Using VASP at the optB86b-vdW+U level, the effective electron mass and band gap were worked out for 8 crystals of three elements, as the table shows. The structures used here had first been relaxed with PBE. The mean atomic mass in the table was not a result of the calculations. It followed directly from the chemical formula.

```
crystal   structure  mean atomic mass (u)  electron mass (mₑ)  band gap (eV)
ScAsO4          I-4                    31                 1.0          4.506
TiGe3O8        C2/m                    33                 1.1          2.031
SiGe3O8        C2/m                    31                 0.3          1.902
Hf3TiO8      P4/mmm                    59                 1.9          1.822
NbVO5        Pmc2_1                    32                 1.2          1.744
HfGe3O8        C2/m                    44                 0.3          1.665
Ge3SnO8        C2/m                    39                 0.2          0.951
Mn3CdSe4       P3m1                    74                 0.1          0.738
```

Broadly, the crystals with the higher mean atomic masses were those with the smaller band gaps. The tendency did not hold for Hf3TiO8 and Ge3SnO8. Although Hf3TiO8 had the higher mean atomic mass, 59 u against 39 u, its band gap was larger (1.822 eV against 0.951 eV).